## Mean nearest-neighbour distance, density, longitudinal speed of sound and Young's modulus of crystals of space group Cm

Calculated values of mean nearest-neighbour distance, density, longitudinal speed of sound and Young's modulus for 13 crystals of space group Cm follow. Method: PBEsol, program: unnamed code.

| crystal | mean nearest-neighbour distance (Å) | density (g/cm³) | longitudinal speed of sound (km/s) | Young's modulus (GPa) |
|---|---|---|---|---|
| Al2Ga3InAs4N2 | 2.1286 | 5.21 | 5.478 | 123 |
| NbVMn2O7 | 1.8322 | 4.26 | 5.963 | 89 |
| Ca5MgSe6 | 2.7103 | 2.94 | 3.846 | 15 |
| AlGa3Bi2As2 | 2.5285 | 6.20 | 3.837 | 73 |
| Ni3PtW | 2.5280 | 15.01 | 5.297 | 290 |
| ZnCdTe2 | 2.6729 | 5.82 | 3.463 | 48 |
| Al4SbAsP2 | 2.4141 | 3.31 | 6.141 | 99 |
| ScAlO3 | 1.8906 | 3.73 | 7.968 | 150 |
| MgCu2SiSe3S | 2.2739 | 4.50 | 4.843 | 68 |
| Al4SbAs3 | 2.4823 | 3.88 | 5.393 | 89 |
| ZnGaAgSe3 | 2.4379 | 5.61 | 4.011 | 58 |
| In4Te5S | 2.6740 | 5.53 | 2.624 | 31 |
| CrPd3Pt | 2.6971 | 13.14 | 4.737 | 192 |

A higher longitudinal speed of sound tends to go with a higher Young's modulus in this set. Compare NbVMn2O7 with CrPd3Pt: longitudinal speed of sound 5.963 km/s and 4.737 km/s, Young's modulus 89 GPa and 192 GPa. Here the higher longitudinal speed of sound comes with the lower Young's modulus.

The Young's modulus ranges from 15 GPa for Ca5MgSe6 to 290 GPa for Ni3PtW. The longitudinal speed of sound barely differs between Ni3PtW (5.297 km/s) and Al4SbAs3 (5.393 km/s). The Young's modulus does: 290 GPa against 89 GPa.